Here we look at 8 crystals of two elements. For each one, the Grüneisen parameter, entropy at 298 K and elastic constant C33 were computed with PBEsol, using VASP, and the results are collected in the table.

| crystal | Grüneisen parameter at 300 K | entropy at 298 K (J/(K·mol of atoms)) | C33 (GPa) |
|---|---|---|---|
| Al3Cu (P4/mmm) | 2.00 | 28.52 | 184 |
| SiGe (R-3m) | 0.65 | 25.42 | 171 |
| Al5W (P6_322) | 1.63 | 23.82 | 297 |
| Hf3Be (P6_3/mmc) | 1.24 | 37.50 | 149 |
| LaGa2 (P6/mmm) | 1.47 | 40.69 | 106 |
| CrSi2 (P6_222) | 1.65 | 17.38 | 440 |
| Si7C (P-4m2) | 0.44 | 18.13 | 183 |
| GeSn (P-3m1) | 0.42 | 40.32 | 103 |

Of all the crystals listed, LaGa2 has the highest entropy at 298 K and CrSi2 the lowest entropy at 298 K, with 40.69 J/(K·mol of atoms) and 17.38 J/(K·mol of atoms). Sort the rows by entropy at 298 K and the elastic constant C33 mostly drops as you go, so a higher entropy at 298 K usually means a lower elastic constant C33. The trend breaks for Al3Cu and SiGe: Al3Cu has a higher entropy at 298 K (28.52 J/(K·mol of atoms), against 25.42 J/(K·mol of atoms) for SiGe), but the elastic constant C33 of Al3Cu is higher, at 184 GPa against 171 GPa. Averaged over the 3 crystals that contain silicon, the entropy at 298 K is 20.31 J/(K·mol of atoms), compared with 34.17 J/(K·mol of atoms) for the remaining crystals.